# A comparison of minimum direct gaps in crystals that contain oxygen

Using FLEUR with WC, the minimum direct gaps were calculated for 12 crystals that contain oxygen, and the results are collected in the table below. A separate method, r2SCAN, was used to relax the crystal structures before these calculations were made. The mean atomic mass in the table is not a result of the calculations. It follows directly from the formula of each crystal.

| crystal | structure | minimum direct gap (eV) | mean atomic mass (u) |
|---|---|---|---|
| HfO2 | Pbcn | 4.676 | 70.2 |
| ZrO2 | fluorite | 3.708 | 41.1 |
| Mg4ZnO5 | I4/mmm | 3.679 | 24.3 |
| NaLaHf2O6 | P4/mmm | 3.642 | 61.5 |
| LiLaO2 | P6_3/mmc | 3.324 | 44.5 |
| NaLaZr2O6 | P4/mmm | 3.303 | 44.0 |
| HfCdO3 | C2/m | 2.855 | 67.8 |
| Mg6ZnCdO8 | P2/m | 2.752 | 28.2 |
| Hf3TiO8 | P2/m | 2.401 | 59.3 |
| Ba2HfTiO6 | P4/mmm | 1.920 | 59.7 |
| BaSnO3 | cubic perovskite | 1.213 | 60.8 |
| SrPbO3 | I4/mcm | 0.191 | 68.6 |

- For this set of crystals, the minimum direct gap does not follow the mean atomic mass in any obvious way.
- Although the mean atomic mass of NaLaHf2O6 (61.5 u) is almost equal to that of BaSnO3 (60.8 u), the minimum direct gap differs clearly: 3.642 eV against 1.213 eV.
- Looking at the minimum direct gap, the two ends of the range are HfO2 with 4.676 eV and SrPbO3 with 0.191 eV.

The calculations describe the crystals as they would be, but they do not show whether all of them can be made. Some exist only on paper.